Calculated volume per atom and density for elemental crystals

For 10 elemental crystals, volume per atom and density were calculated with PBE using GPAW 26.7.0 and are tabulated below.

```
crystal,volume per atom (Å³),density (g/cm³)
Ca (bcc),42.3,1.57
K (Cmmm),100.5,0.65
Sn (bcc),27.4,7.18
Te (P3_121),34.5,6.14
Sn (I4_1/amd),28.2,6.99
Au (fcc),18.1,18.02
C (P6_3/mmc),5.7,3.50
Ag (fcc),17.8,10.07
Rb (bcc),88.0,1.61
Sb (bcc),26.2,7.71
```

On the whole, the volume per atom is smaller where the density is higher. The trend does not hold for Sn (bcc) and C. Sn (bcc) has the higher density, 7.18 g/cm³ against 3.50 g/cm³, but its volume per atom is larger, 27.4 Å³ against 5.7 Å³. Sn (bcc) is denser than C even with more room per atom. The reason is the heavier atoms of Sn (bcc), with a mean mass of 118.7 u compared with 12.0 u. The density is highest for Au (18.02 g/cm³) and lowest for K (0.65 g/cm³).